Calculated maximum shift of a host atom, defect formation energy and gap between filled and empty levels for point defects in crystals that contain lead

Values of maximum shift of a host atom, defect formation energy and gap between filled and empty levels were calculated for 11 point defects in crystals that contain lead using PBE in CP2K 2026.2 and are tabulated here.

\begin{tabular}{lrrrrr}
\hline
crystal & crystal structure & defect & max. shift of a host atom (Å) & defect formation energy (eV) & gap between filled and empty levels (eV) \\
\hline
PbS & rock salt & H interstitial, cell of 33 atoms & 0.241 & 1.39 & 0.0 \\
Pb2SeS & P4/nmm & Pb-on-Se antisite, cell of 32 atoms & 0.119 & 2.87 & 0.0 \\
Pb3TeSeS & P3m1 & Pb vacancy (next to 3 S and 3 Se), cell of 23 atoms & 0.305 & 2.19 & 0.0 \\
Sn4PbTe5 & I4/mmm & Sn vacancy (site 1 of 2), cell of 29 atoms & 0.193 & 1.48 & 0.0 \\
Li4PbSe2I2 & P4/mmm & Pb-on-I antisite (4-fold site), cell of 36 atoms & 0.154 & 2.53 & 0.0 \\
Si3Pb2C5 & C2 & C vacancy (site 3 of 3), cell of 29 atoms & 0.264 & 1.12 & 0.1 \\
BaZr2PbO6 & Pmm2 & O vacancy (6-fold site), cell of 29 atoms & 0.376 & 6.31 & 0.2 \\
PbTiO3 & P4mm & O vacancy (1-fold site), cell of 29 atoms & 0.102 & 5.05 & 0.4 \\
ZrTi2Pb3O9 & Pmm2 & O vacancy (site 5 of 6), cell of 29 atoms & 0.134 & 5.15 & 0.7 \\
BaPbF6 & R-3m & Pb interstitial, +1.6\% biaxial strain in the (0001) plane, cell of 25 atoms & 2.557 & -2.02 & 2.2 \\
HfTiPb2O6 & Pmm2 & Hf-on-Ti antisite, cell of 40 atoms & 0.101 & -1.46 & 2.4 \\
\hline
\end{tabular}

The defect formation energy and the maximum shift of a host atom show no clear relation in this table. The defect formation energy ranges from −2.02 eV for the Pb interstitial in BaPbF6 to 6.31 eV for the O vacancy in BaZr2PbO6. Averaged over the 4 crystals that contain oxygen, the defect formation energy is 3.76 eV. For the rest of the table the mean is 1.37 eV.